## Table of distance to the site's neighbours and substitution energy for point defects in crystals that contain strontium

The table lists the distance to the site's neighbours and substitution energy of 11 point defects in crystals that contain strontium, calculated with PET-MAD-S 1.6 in UPET.

| crystal | crystal structure | defect | mean distance to neighbours (Å) | substitution energy (eV) |
|---|---|---|---|---|
| SrGa2 | P6/mmm | Ca-doped, cell of 24 atoms | 3.3994 | 0.09 |
| Sr2Cu3O5 | Cmmm | Li-doped, cell of 40 atoms | 2.0390 | −2.10 |
| BaSr2Ti3O9 | P-3m1 | Nb-doped, cell of 30 atoms | 1.9931 | 1.29 |
| Ba2SrSi6 | P-1 | Rb-doped, cell of 36 atoms | 3.7204 | 1.32 |
| SrAg4SbAs | R3m | Si-doped, cell of 28 atoms | 2.6313 | 0.97 |
| Sr2InPd2 | C2/c | Hg-doped, cell of 30 atoms | 2.8525 | 0.19 |
| SrPdP | P6_3/mmc | As-doped, cell of 24 atoms | 2.5004 | 0.10 |
| SrCaTi2O6 | I-42m | Pb-doped, cell of 40 atoms | 2.7700 | 4.71 |
| SrCu4As2 | R-3m | S-doped, cell of 28 atoms | 2.4254 | −0.47 |
| SrGaGeH | P3m1 | Na-doped, cell of 36 atoms | 2.4315 | 1.66 |
| SrNiCuAs2 | I-4m2 | Ge-doped, cell of 25 atoms | 2.3755 | 0.45 |

The distance to the site's neighbours ranges from 1.9931 Å for Nb-doped BaSr2Ti3O9 to 3.7204 Å for Rb-doped Ba2SrSi6. The distance to the site's neighbours does not follow the substitution energy in any clear way here. Averaged over the 3 crystals that contain oxygen, the distance to the site's neighbours is 2.2674 Å, against 2.7921 Å for the rest.

Energies are for neutral defects whose atoms are exchanged with the pure elements.